Crystals of space group P-31m: density of states near the Fermi level and lattice parameter a

The following table collects density of states near the Fermi level and lattice parameter a for 7 crystals of space group P-31m. These are calculated values, obtained with rVV10 using the unnamed plane-wave code. We should keep in mind that the mean atomic mass is taken from the formula. It is not a calculated result.

| crystal | DOS within 0.2 eV of the Fermi level (states/eV per atom) | mean atomic mass (u) | a (Å) |
|---|---|---|---|
| AlPbTe3 | 0.753 | 123.40 | 7.55 |
| VMoI6 | 0.566 | 113.54 | 7.06 |
| Ge2Te3 | 0.509 | 105.61 | 7.12 |
| HfTi2Se6 | 0.274 | 83.12 | 6.33 |
| VMoBr6 | 0.559 | 78.29 | 6.50 |
| ScVBr6 | 0.728 | 71.92 | 6.52 |
| VMoCl6 | 0.585 | 44.95 | 6.11 |

Among the crystals in the table, AlPbTe3 has the largest lattice parameter a (7.55 Å), and VMoCl6 has the smallest lattice parameter a (6.11 Å). There is a tendency in the table for the mean atomic mass to be higher where the lattice parameter a is larger.

An exception is ScVBr6. Its lattice parameter a (6.52 Å) is larger than that of HfTi2Se6 (6.33 Å), while its mean atomic mass (71.92 u) is lower than that of HfTi2Se6 (83.12 u). If we take the 4 crystals that contain vanadium, their mean lattice parameter a is 6.55 Å. For the remaining crystals it is 7.00 Å.